## Young's modulus and Debye temperature of crystals of space group P4/mmm

For 8 crystals of space group P4/mmm, the table reports the Young's modulus and Debye temperature. These are calculated values: MACE was used with MACE-MPA-0 throughout.

| crystal | Young's modulus (GPa) | elastic Debye temperature (K) |
|---|---|---|
| AgAu | 72.8 | 175.5 |
| BaLi4Se2I2 | 27.1 | 184.4 |
| NbAl | 124.9 | 362.0 |
| NiMo | 213.6 | 403.8 |
| Ta2SiC | 274.9 | 411.0 |
| Mn2FeNi | 164.9 | 416.4 |
| Ba4ZrHf2TiO12 | 235.7 | 494.5 |
| Sr2InPO6 | 189.0 | 529.0 |

As a general tendency, the Debye temperature is higher where the Young's modulus is higher. Ta2SiC and Sr2InPO6 go against this tendency. The Young's modulus of Ta2SiC (274.9 GPa) is higher than that of Sr2InPO6 (189.0 GPa), yet its Debye temperature (411.0 K) is lower than the Debye temperature of Sr2InPO6 (529.0 K). The highest Debye temperature in the table belongs to Sr2InPO6, at 529.0 K. The lowest belongs to AgAu, at 175.5 K.